For this report, 11 crystals that contain carbon were studied. Their Poisson's ratio, Debye temperature and mean nearest-neighbour distance, as calculated with MACE-MPA-0 in MACE, are shown in the table.

```json
[
  {"crystal": "Ti3AlC2 (P6_3/mmc)", "Poisson's ratio": 0.203, "elastic Debye temperature (K)": 697.4, "mean nearest-neighbour distance (Å)": 2.23},
  {"crystal": "TiNb3C4 (Pm-3m)", "Poisson's ratio": 0.248, "elastic Debye temperature (K)": 770.4, "mean nearest-neighbour distance (Å)": 2.23},
  {"crystal": "ZrHf2CN2 (I4/mmm)", "Poisson's ratio": 0.249, "elastic Debye temperature (K)": 554.2, "mean nearest-neighbour distance (Å)": 2.26},
  {"crystal": "NbSi3C4 (P3m1)", "Poisson's ratio": 0.271, "elastic Debye temperature (K)": 700.9, "mean nearest-neighbour distance (Å)": 1.93},
  {"crystal": "TaSi3C4 (P3m1)", "Poisson's ratio": 0.276, "elastic Debye temperature (K)": 633.3, "mean nearest-neighbour distance (Å)": 1.94},
  {"crystal": "Ti2Mo2CN (I-4m2)", "Poisson's ratio": 0.278, "elastic Debye temperature (K)": 501.9, "mean nearest-neighbour distance (Å)": 2.05},
  {"crystal": "Ta3CrC2 (P6_3/mmc)", "Poisson's ratio": 0.316, "elastic Debye temperature (K)": 385.7, "mean nearest-neighbour distance (Å)": 2.29},
  {"crystal": "Si6GeSn4C (Pc)", "Poisson's ratio": 0.331, "elastic Debye temperature (K)": 264.7, "mean nearest-neighbour distance (Å)": 2.27},
  {"crystal": "Si3Sn2C (Cm)", "Poisson's ratio": 0.336, "elastic Debye temperature (K)": 290.1, "mean nearest-neighbour distance (Å)": 2.16},
  {"crystal": "TaSiC2 (P6_3mc)", "Poisson's ratio": 0.364, "elastic Debye temperature (K)": 365.0, "mean nearest-neighbour distance (Å)": 1.94},
  {"crystal": "TiVC (R3m)", "Poisson's ratio": 0.409, "elastic Debye temperature (K)": 378.4, "mean nearest-neighbour distance (Å)": 2.06}
]
```

When the crystals are compared, those with a higher Debye temperature usually show a lower Poisson's ratio, though there may be exceptions. TiVC departs from this tendency: its Debye temperature is higher than that of Si6GeSn4C (378.4 K against 264.7 K), yet its Poisson's ratio is higher (0.409 against 0.331).